Below are the electron affinity, minimum direct gap and ionisation energy of 8 films that contain tellurium. All values were calculated with PBEsol+D3 using GPAW. Before these calculations, we relaxed all structures with r2SCAN.

```
crystal	crystal structure	film	electron affinity (eV)	minimum direct gap (eV)	ionisation energy (eV)
Mg5Te3Se2(100)	C2/m	4.6 Å	3.95	1.652	5.380
ZnHgTeSe(11-20)	R3m	6.4 Å	4.08	1.208	5.284
MgTe(10-10)	wurtzite	11.9 Å	3.40	2.424	5.825
ZnHgTeS(11-20)	P3m1	8.6 Å	4.37	1.209	5.578
MgCd2Te2Se(11-20)	P3m1	8.9 Å	3.84	1.723	5.566
HgZnTe2(11-20)	R3m	11.1 Å	4.18	0.893	5.074
Cs2TeCl6(111)	Fm-3m	18.1 Å	3.42	2.741	6.090
BeCd4Te3Se2(010)	Cm	4.3 Å	3.30	2.336	5.636
```

- The ionisation energy is highest for Cs2TeCl6(111) and lowest for HgZnTe2(11-20), with values of 6.090 eV and 5.074 eV.
- On the whole, the minimum direct gap follows the ionisation energy upward, although some crystals may not fit the trend.
- The trend does not hold for ZnHgTeS(11-20) compared with Mg5Te3Se2(100). With 5.578 eV against 5.380 eV, ZnHgTeS(11-20) has the higher ionisation energy, but its minimum direct gap of 1.209 eV is smaller than that of Mg5Te3Se2(100), which is 1.652 eV.
- For the 3 crystals that contain zinc, the ionisation energy comes to 5.312 eV on average, against 5.699 eV for the remaining ones.